For 10 crystals of space group P6_3/mcm, the density, formation energy and volume per atom given below were calculated with PBE using GPAW. The mean atomic mass is given by the composition alone and requires no calculation of the crystal.

| crystal | density (g/cm³) | mean atomic mass (u) | formation energy (eV/atom) | volume per atom (Å³) |
|---|---|---|---|---|
| Ti3V2Si3 | 4.733 | 41 | -0.75 | 14.5 |
| Nb5P6 | 5.783 | 59 | -0.71 | 17.0 |
| Mn5Ga3 | 7.196 | 60 | 0.01 | 14.0 |
| Zr5Si3 | 5.827 | 68 | -0.84 | 19.2 |
| Nb5Si3 | 6.980 | 69 | -0.60 | 16.3 |
| Mn5Sn3 | 7.747 | 79 | 0.21 | 16.9 |
| Hf5Si3 | 10.881 | 122 | -0.74 | 18.6 |
| Ta5As6 | 10.853 | 123 | -0.20 | 18.8 |
| Ta5Si3 | 12.675 | 124 | -0.50 | 16.2 |
| Ta3SnTe6 | 8.002 | 143 | -0.30 | 29.6 |

A higher density tends to go with a higher mean atomic mass, although not in every case. One departure from the trend concerns Hf5Si3 and Ta3SnTe6. The density is 10.881 g/cm³ for Hf5Si3 and 8.002 g/cm³ for Ta3SnTe6, while the mean atomic mass is 122 u and 143 u respectively, so the mean atomic mass of Hf5Si3 is lower. Ta3SnTe6 is less dense than Hf5Si3 despite its heavier atoms. Each atom occupies more space, 29.6 Å³ compared with 18.6 Å³, and this accounts for the difference. The 3 crystals that contain tantalum have a mean density of 10.510 g/cm³. For the others, the mean is 7.021 g/cm³. The density ranges from 4.733 g/cm³ for Ti3V2Si3 to 12.675 g/cm³ for Ta5Si3.